Using PBE in VASP 6.6.1, I worked out the maximum zone-centre phonon frequency without LO shift, density and effective electron mass for 6 crystals of three elements, and these calculated values make up the table below.

| crystal | structure | max. phonon at Γ, no LO shift (cm⁻¹) | density (g/cm³) | electron mass (mₑ) |
|---|---|---|---|---|
| HgSO4 | F-43m | 1058.02 | 3.20 | 0.44 |
| Rb2TeCl6 | Fm-3m | 276.73 | 2.90 | 0.67 |
| Al5AgS8 | F-43m | 453.53 | 3.14 | 0.22 |
| Ag3I2Br | P-6m2 | 105.10 | 6.41 | 0.15 |
| MgTlH3 | cubic perovskite | 1101.04 | 5.84 | 0.25 |
| Cs3IBr2 | P-6m2 | 90.17 | 3.54 | 0.39 |

Ag3I2Br comes out with the highest density in the table, 6.41 g/cm³, whilst Rb2TeCl6 has the lowest density, 2.90 g/cm³. In most cases a larger effective electron mass goes with a lower density. One exception concerns Cs3IBr2 and Al5AgS8. The effective electron mass is larger for Cs3IBr2 (0.39 mₑ) than for Al5AgS8 (0.22 mₑ), while the density of Cs3IBr2, at 3.54 g/cm³, is higher than that of Al5AgS8, at 3.14 g/cm³.